Minimum direct gap, effective hole mass, entropy at 298 K and density for crystals of space group I-4

The following minimum direct gap, effective hole mass, entropy at 298 K and density of 12 crystals of space group I-4 come from calculations I ran in VASP with PBEsol. These results say nothing about whether each crystal can actually be made. Some of them exist only on paper.

| crystal | minimum direct gap (eV) | hole mass (mₑ) | entropy at 298 K (J/(K·mol of atoms)) | density (g/cm³) |
|---|---|---|---|---|
| In2CdS4 | 1.458 | 0.40 | 34.4 | 4.42 |
| BPSe4 | 1.478 | 0.37 | 30.6 | 4.43 |
| ZnAlGaSe4 | 1.884 | 0.33 | 34.7 | 4.81 |
| Al2CdTe4 | 1.690 | 0.28 | 40.7 | 5.06 |
| AlGaCu2Se4 | 0.518 | 0.20 | 34.9 | 5.23 |
| Ga2CdSe4 | 1.358 | 0.27 | 38.1 | 5.33 |
| LiIn2AgTe4 | 0.805 | 0.22 | 44.4 | 5.43 |
| Al2HgTe4 | 1.162 | 0.24 | 42.0 | 5.73 |
| AlInCu2Te4 | 0.541 | 0.14 | 40.5 | 5.73 |
| Ga2CdTe4 | 1.105 | 0.19 | 44.0 | 5.76 |
| ZnIn2Te4 | 0.846 | 0.17 | 45.5 | 5.83 |
| Ga2HgSe4 | 0.916 | 0.21 | 39.7 | 6.14 |

I see a general tendency for entropy at 298 K and density to increase together. LiIn2AgTe4 goes against this. Its entropy at 298 K is higher than that of Ga2HgSe4 (44.4 J/(K·mol of atoms) against 39.7 J/(K·mol of atoms)), yet its density is lower (5.43 g/cm³ against 6.14 g/cm³).